### Crystals of the CsCl type: shear modulus, transverse speed of sound, density and mean nearest-neighbour distance

For 11 crystals of the CsCl type, the shear modulus, transverse speed of sound, density and mean nearest-neighbour distance were calculated with PET-OMat-S using UPET, and the results are collected in the table below.

```
crystal,shear modulus (GPa),transverse speed of sound (km/s),density (g/cm³),mean nearest-neighbour distance (Å)
CaPd,10,1.3,5.481,3.07
BaHg,14,1.4,7.447,3.66
SrHg,18,1.6,7.408,3.48
CaHg,18,1.6,7.274,3.29
YAg,28,2.0,6.750,3.16
TaFe,60,2.1,13.683,2.65
ZnIr,84,2.3,15.307,2.63
YMg,22,2.5,3.433,3.29
RuGe,67,2.5,10.313,2.63
MoSi,60,2.9,7.297,2.64
MnFe,81,3.1,8.297,2.43
```

The highest shear modulus here is that of ZnIr, 84 GPa, and the lowest is found for CaPd, 10 GPa. As the shear modulus becomes higher, the mean nearest-neighbour distance mostly becomes smaller, with some exceptions. Compare SrHg with CaPd: SrHg has the higher shear modulus (18 GPa against 10 GPa) but the larger mean nearest-neighbour distance (3.48 Å against 3.07 Å). The 3 crystals that contain mercury have a mean shear modulus of 17 GPa, compared with 52 GPa for the others.